Table of tungsten-doped crystals that contain nitrogen with their change in volume per atom and distance to the site's neighbours

The table below lists the change in volume per atom and distance to the site's neighbours of 8 tungsten-doped crystals that contain nitrogen, all calculated with r2SCAN in the unnamed code.

| crystal | crystal structure | defect | change in volume (%) | mean distance to neighbours (Å) |
|---|---|---|---|---|
| ZrHfN2 | P-1 | W-doped, cell of 32 atoms | -0.918 | 2.2881 |
| ZrN | rock salt | W-doped, cell of 32 atoms | -1.188 | 2.2842 |
| HfTi4N5 | R-3m | W-doped, cell of 40 atoms | -0.871 | 2.2138 |
| Hf2Ti3CN4 | R-3m | W-doped, cell of 40 atoms | 0.150 | 2.1799 |
| HfTiN2 | P-6m2 | W-doped, cell of 36 atoms | 0.084 | 2.1480 |
| NbMoN2 | P-6m2 | W-doped, cell of 36 atoms | 0.056 | 2.1416 |
| TiCrN2 | R-3m | W-doped, cell of 28 atoms | 0.626 | 2.1246 |
| SiN2 | Pa-3 | W-doped, cell of 48 atoms | 2.913 | 2.0391 |

The largest distance to the site's neighbours here belongs to W-doped ZrHfN2, at 2.2881 Å. The smallest distance to the site's neighbours belongs to W-doped SiN2, at 2.0391 Å. Going up in change in volume per atom, the distance to the site's neighbours mostly goes down: a larger change in volume per atom tends to come with a smaller distance to the site's neighbours. One exception is W-doped Hf2Ti3CN4 compared with W-doped NbMoN2: the change in volume per atom of W-doped Hf2Ti3CN4 is larger (0.150 % against 0.056 %), but its distance to the site's neighbours is larger, at 2.1799 Å against 2.1416 Å.